**Computed Debye temperature and Young's modulus of crystals that contain lutetium**

This entry collects Debye temperature and Young's modulus of 13 crystals that contain lutetium, each obtained with MACE-MPA-0 in MACE.

```
crystal	structure	elastic Debye temperature (K)	Young's modulus (GPa)
LuVIn	Fmm2	210.8	70.9
Lu2Y2S5O	C2	268.3	71.5
LuIn3	Cu3Au type	206.3	73.6
Lu4S3O3	Pm	250.1	77.3
La2LuAlO6	Pm	330.4	97.1
LuYO3	P3m1	354.7	133.1
LuGaO3	R3	407.8	165.1
LuTaO4	Pc	373.6	166.2
LuSc2AlO6	P-6m2	508.6	172.1
LuGa3O6	R3	461.0	182.4
Lu2TaAsO8	Cm	442.0	201.3
LuYAl2O6	P-3m1	555.9	218.4
Lu2In3N5	Immm	465.6	266.3
```

The Young's modulus ranges from 70.9 GPa for LuVIn to 266.3 GPa for Lu2In3N5. Crystals with a higher Debye temperature mostly have a higher Young's modulus as well, though not without exception. Compare LuSc2AlO6 with Lu2TaAsO8: the Debye temperature is 508.6 K against 442.0 K, while the Young's modulus is 172.1 GPa against 201.3 GPa, so the Young's modulus of LuSc2AlO6 is lower despite its higher Debye temperature. With Debye temperatures of 461.0 K and 465.6 K, LuGa3O6 and Lu2In3N5 are almost alike in Debye temperature, yet their Young's moduli differ clearly: 182.4 GPa against 266.3 GPa.